Crystals that contain lithium: band gap and effective electron mass

The following table contains calculated band gap and effective electron mass for 9 crystals that contain lithium. The calculations used PBEsol as implemented in Quantum ESPRESSO. The mean atomic mass given in the table derives from the formula alone.

| crystal | structure | band gap (eV) | electron mass (mₑ) | mean atomic mass (u) |
|---|---|---|---|---|
| Li7NbO6 | R3 | 3.82 | 2.52 | 17 |
| Li5Cl2F3 | R-3m | 4.57 | 0.72 | 16 |
| Li8SeO3 | Pm-3m | 2.67 | 0.56 | 15 |
| LiInS2 | I4_1/amd | 0.91 | 0.49 | 46 |
| Li2AgCl3 | Immm | 2.50 | 0.42 | 38 |
| Li3As | P6/mmm | 0.84 | 0.38 | 24 |
| Li4I3Br | Pm-3m | 4.09 | 0.34 | 61 |
| Li3Sb | P6_3/mmc | 0.40 | 0.28 | 36 |
| LiAg2Br3 | Cmmm | 0.73 | 0.21 | 77 |

Crystals with a larger effective electron mass generally have a larger band gap as well. Contrary to this tendency, the band gap of LiInS2 (0.91 eV) is smaller than that of Li4I3Br (4.09 eV), even though the effective electron mass of LiInS2 (0.49 mₑ) is larger than that of Li4I3Br (0.34 mₑ). The band gap ranges from 0.40 eV for Li3Sb to 4.57 eV for Li5Cl2F3.